The maximum zone-centre phonon frequency without LO shift, bulk modulus and longitudinal speed of sound of 9 crystals of two elements were computed with PBEsol. VASP was used for all runs, and the table shows the results.

| crystal | max. phonon at Γ, no LO shift (cm⁻¹) | bulk modulus (GPa) | longitudinal speed of sound (km/s) |
|---|---|---|---|
| ThBi (CsCl type) | 104.83 | 82 | 3.102 |
| KCl (rock salt) | 139.15 | 19 | 3.965 |
| SrPd (Cmcm) | 153.45 | 44 | 3.405 |
| Nb2Mo (P-3m1) | 210.77 | 213 | 5.553 |
| LuAl3 (Cu3Au type) | 287.43 | 86 | 5.489 |
| HfS (WC type) | 323.60 | 168 | 5.387 |
| SiSn (wurtzite) | 343.56 | 62 | 4.993 |
| PbO2 (Pa-3) | 535.09 | 151 | 4.743 |
| LiH (rock salt) | 629.35 | 38 | 10.785 |

The maximum zone-centre phonon frequency without LO shift is highest for LiH (629.35 cm⁻¹) and lowest for ThBi (104.83 cm⁻¹). As a tendency, the maximum zone-centre phonon frequency without LO shift is higher in crystals whose longitudinal speed of sound is higher. Compare Nb2Mo with PbO2. The longitudinal speed of sound is 5.553 km/s for Nb2Mo and 4.743 km/s for PbO2. The maximum zone-centre phonon frequency without LO shift is 210.77 cm⁻¹ for Nb2Mo and 535.09 cm⁻¹ for PbO2, so it is lower for the crystal with the higher longitudinal speed of sound. LuAl3 and SiSn also break the trend. LuAl3 has the higher longitudinal speed of sound (5.489 km/s against 4.993 km/s), but its maximum zone-centre phonon frequency without LO shift is lower (287.43 cm⁻¹ against 343.56 cm⁻¹).